Calculated Young's modulus, bulk modulus and minimum direct gap for crystals of space group Cmcm

The table lists Young's modulus, bulk modulus and minimum direct gap for 13 crystals of space group Cmcm, calculated with PBEsol in VASP 6.6.1.

\begin{tabular}{lrrr}
\hline
crystal & Young's modulus (GPa) & bulk modulus (GPa) & minimum direct gap (eV) \\
\hline
MgZnHF3 & 101 & 87.58 & 5.161 \\
VGaO4 & 146 & 102.98 & 3.187 \\
ScVO4 & 118 & 86.51 & 2.998 \\
MgHf2O5 & 175 & 160.82 & 4.841 \\
CsAg2Br3 & 13 & 11.67 & 2.086 \\
K2AgP & 33 & 25.19 & 1.212 \\
NaHO & 33 & 31.28 & 2.985 \\
VInO4 & 107 & 81.86 & 3.090 \\
MgWO4 & 101 & 61.54 & 4.652 \\
Ag2Se & 26 & 29.07 & 0.436 \\
VAlO4 & 175 & 113.80 & 3.115 \\
MgSO4 & 126 & 73.27 & 5.688 \\
Si3Sn & 117 & 75.67 & 0.335 \\
\hline
\end{tabular}

In most pairs, the crystal with the higher Young's modulus also has the higher bulk modulus. Compare MgSO4 with MgZnHF3. With 126 GPa, MgSO4 has a higher Young's modulus than MgZnHF3 (101 GPa), and still its bulk modulus of 73.27 GPa is lower than that of MgZnHF3, which is 87.58 GPa. A mean bulk modulus of 21.98 GPa holds for the 3 crystals that contain silver, compared with 87.53 GPa for the others.